**Properties of crystals that contain selenium: net spin moments per atom**

Using VASP, the net spin moments per atom of 9 crystals that contain selenium were calculated with r2SCAN. The results are tabulated below. The calculations were performed on structures relaxed in advance with rev-vdW-DF2. The mean atomic mass is derived from the chemical formula rather than from the calculations.

| crystal | structure | net moment per atom (μB) | mean atomic mass (u) |
|---|---|---|---|
| FeSe | Cmme | 0.00 | 67 |
| VW3SeS7 | P3m1 | 0.08 | 75 |
| VW3Se3S5 | P3m1 | 0.08 | 83 |
| ReMoSeS3 | P3m1 | 0.14 | 76 |
| Re2W2Te7Se | P3m1 | 0.17 | 143 |
| ReMoSe4 | P-6m2 | 0.17 | 100 |
| Ti2VMoSe8 | P2/m | 0.21 | 73 |
| CrAgP2Se6 | C2 | 0.30 | 70 |
| MnFeSe2 | P-4m2 | 1.00 | 67 |

No consistent tendency links the mean atomic mass to the net spin moment per atom among the listed crystals. The largest net spin moment per atom in the table is found for MnFeSe2 (1.00 μB), the smallest for FeSe (0.00 μB).